For 14 crystals of three elements, the mean nearest-neighbour distance and density were calculated at the HSE12s level using VASP 6.6.1. The results are collected in the following table. The mean atomic mass follows from the formula alone and is not computed.

\begin{tabular}{lrrr}
\hline
crystal & mean nearest-neighbour distance (Å) & mean atomic mass (u) & density (g/cm³) \\
\hline
BaSrPb4 (P2\_1/m) & 3.195 & 175.6 & 7.99 \\
BaSrPb4 (P2/m) & 3.187 & 175.6 & 7.99 \\
HfPdSn (half-Heusler) & 2.724 & 134.5 & 10.77 \\
GaInSb2 (P3m1) & 2.702 & 107.0 & 5.60 \\
HfIrAs (half-Heusler) & 2.616 & 148.5 & 13.42 \\
Ca3GeO (Pm-3m) & 2.556 & 41.8 & 3.30 \\
Ca3SiO (Pm-3m) & 2.547 & 32.9 & 2.62 \\
ZnSnAs2 (I-42d) & 2.515 & 83.5 & 5.47 \\
CuBiS2 (I-42d) & 2.455 & 84.2 & 5.64 \\
CuInS2 (I-42d) & 2.386 & 60.6 & 4.66 \\
ZnCdO2 (P-6m2) & 2.128 & 52.4 & 6.43 \\
PbZrO3 (R3m) & 2.098 & 69.3 & 7.93 \\
SnPbO3 (R3m) & 2.096 & 74.8 & 9.12 \\
CsNO3 (R3m) & 1.623 & 39.0 & 3.03 \\
\hline
\end{tabular}

- Reading down the density column, the highest value is that of HfIrAs, 13.42 g/cm³, and the lowest value is that of Ca3SiO, 2.62 g/cm³.
- Crystals with a higher density tend to have a higher mean atomic mass as well.
- The trend does not hold for every pair. ZnCdO2 has the higher density (6.43 g/cm³ against 5.47 g/cm³), yet its mean atomic mass is lower than that of ZnSnAs2 (52.4 u against 83.5 u).
- Density equals the mean atomic mass divided by the volume per atom. For ZnSnAs2 the volume per atom is 25.34 Å³, for ZnCdO2 it is 13.54 Å³. The larger volume of ZnSnAs2 more than offsets its heavier atoms, which makes ZnSnAs2 the less dense crystal.
- The density hardly separates BaSrPb4 (P2_1/m) (7.99 g/cm³) from PbZrO3 (7.93 g/cm³). The mean atomic mass does: 175.6 u against 69.3 u.